Listed below are 11 crystals of space group C2/m that contain antimony together with their band gap, density and formation energy, as calculated in VASP 6.6.1 at the LDA level.

```
crystal     band gap (eV)  density (g/cm³)  formation energy (eV/atom)
BiSb6                0.00              7.7                        0.03
Ni3Sn2Sb2            0.00              9.0                       -0.25
Na6ZnSb2             0.00              3.2                       -0.27
Sb4Te3S3             0.00              5.9                       -0.20
Li3Cu2SbO6           0.00              5.4                       -1.67
Sb2S3                0.57              4.9                       -0.33
Li2TaSbN4            0.62              7.4                       -0.71
Li3Hg2SbO6           0.66              7.8                       -1.56
Li3Ni2SbO6           0.86              5.5                       -1.75
Li3Zn2SbO6           2.73              5.5                       -2.03
Li2TaSbO6            3.28              6.0                       -2.49
```

- As a general trend, a crystal with a larger band gap tends to have a lower formation energy.
- One case running against this is Sb2S3, whose band gap (0.57 eV) exceeds that of Li3Cu2SbO6 (0.00 eV) while its formation energy (-0.33 eV/atom) is higher than that of Li3Cu2SbO6 (-1.67 eV/atom).
- Of the crystals in the table, 5 contain oxygen. Their band gap averages 1.51 eV, against 0.20 eV for the others.

As a rule, LDA yields slightly smaller volumes than measurement, and correspondingly slightly higher densities.